Computed Debye temperature, longitudinal speed of sound, band gap and formation energy for a set of crystals of three elements

The table lists the Debye temperature, longitudinal speed of sound, band gap and formation energy of 9 crystals of three elements, calculated with r2SCAN in VASP.

| crystal | elastic Debye temperature (K) | longitudinal speed of sound (km/s) | band gap (eV) | formation energy (eV/atom) |
|---|---|---|---|---|
| In2SbAs (Pmm2) | 222.0 | 3.9 | 0.000 | −0.30 |
| ScNiBi (half-Heusler) | 322.1 | 4.6 | 0.246 | −0.71 |
| Hf2TeN2 (P-3m1) | 358.8 | 5.0 | 0.000 | −1.70 |
| Ta6CN2 (P312) | 443.4 | 5.7 | 0.000 | −0.94 |
| TaNbP2 (Imm2) | 483.2 | 6.4 | 0.000 | −1.06 |
| Al4Rh3Ru (Im-3m) | 555.3 | 6.9 | 0.000 | −1.12 |
| GeSnO4 (Pmmm) | 624.9 | 7.6 | 1.508 | −1.79 |
| WTeO6 (P4/mmm) | 662.2 | 8.2 | 1.184 | −1.57 |
| Sc2AlN3 (P-3m1) | 924.8 | 10.2 | 0.767 | −1.90 |

Sorting the crystals by Debye temperature gave exactly the same order as sorting them by longitudinal speed of sound, without exception. Among these crystals, the longitudinal speed of sound reached its maximum of 10.2 km/s for Sc2AlN3 and its minimum of 3.9 km/s for In2SbAs.